Surface energy, density of states near the Fermi level and mean nearest-neighbour distance of films with (001) faces that contain silicon

For 6 films with (001) faces that contain silicon, the surface energy, density of states near the Fermi level and mean nearest-neighbour distance were calculated with PBE. The calculations were done in VASP. The table shows the results.

| crystal | crystal structure | film | surface energy (J/m²) | DOS within 0.2 eV of the Fermi level (states/eV per atom) | mean nearest-neighbour distance (Å) |
|---|---|---|---|---|---|
| TaSi2(001) | Fddd | 6.5 Å | 2.3 | 0.946 | 2.60 |
| HfSi(001) | Pnma | 7.9 Å | 2.3 | 0.767 | 2.55 |
| W3Mo2Si10(001) | Fmmm | 11.4 Å | 2.3 | 0.473 | 2.55 |
| PdPtSi2(001) | P2_1/m | 12.1 Å | 1.5 | 0.406 | 2.44 |
| CoPdSi2(001) | P2_1 | 4.7 Å | 0.9 | 0.559 | 2.35 |
| Ni2SiGe(001) | P2_1 | 14.1 Å | 0.7 | 0.466 | 2.33 |

Crystals with a higher surface energy tend to have a larger mean nearest-neighbour distance as well. This is a general trend and not a strict rule.